**Calculated values of band gaps: crystals that contain potassium**

This entry collects band gaps for 8 crystals that contain potassium. The values come from r2SCAN calculations carried out in VASP 6.6.1. The crystal structures were relaxed beforehand with PBEsol. The mean atomic mass is not a calculated result but follows directly from the formula.

| crystal | structure | band gap (eV) | mean atomic mass (u) |
|---|---|---|---|
| K3NaTeSO8 | P3m1 | 3.252 | 31 |
| KAl2TlCl8 | Cmmm | 4.496 | 48 |
| KGdTe2 | R-3m | 1.301 | 113 |
| KMgP | P4/nmm | 2.390 | 31 |
| KHf2InSe6 | Amm2 | 0.000 | 98 |
| RbKAu2O4 | Amm2 | 1.738 | 73 |
| KRu2BiO6 | P4/mmm | 0.000 | 55 |
| KGa2In2 | I4/mmm | 0.000 | 82 |

The band gap and the mean atomic mass tend to move in opposite directions across the table. KGdTe2 and KRu2BiO6 run against this trend. The mean atomic mass of KGdTe2 is higher (113 u versus 55 u), while its band gap is larger (1.301 eV versus 0.000 eV).